Computed shortest interatomic distance and band gap for crystals that contain zinc

What follows is a set of 11 crystals that contain zinc, with the shortest interatomic distance and band gap of each worked out by calculation with PBEsol in the unnamed plane-wave code.

```
crystal             shortest distance (Å)  band gap (eV)
Zn6Mo (Fm-3m)                       2.679           0.00
YZnCuP2 (P3m1)                      2.357           0.00
Cu2ZnSnSe4 (I-4)                    2.384           0.00
ZnNi (CsCl type)                    2.461           0.00
ZnPbO3 (R3c)                        2.021           0.00
ZnS (R3m)                           2.318           2.13
LuZn2 (Imma)                        2.500           0.00
MgZn2 (P6_3/mmc)                    2.522           0.00
ZnO (Pm-3n)                         1.972           1.02
Cu2ZnSnSe4 (I-42m)                  2.381           0.00
ZnTe (zinc blende)                  2.627           1.23
```

For shortest interatomic distance, Zn6Mo sits at the upper end of the table with 2.679 Å and ZnO at the lower end with 1.972 Å. Plotting the band gap against the shortest interatomic distance for these crystals would give a scatter with no clear trend.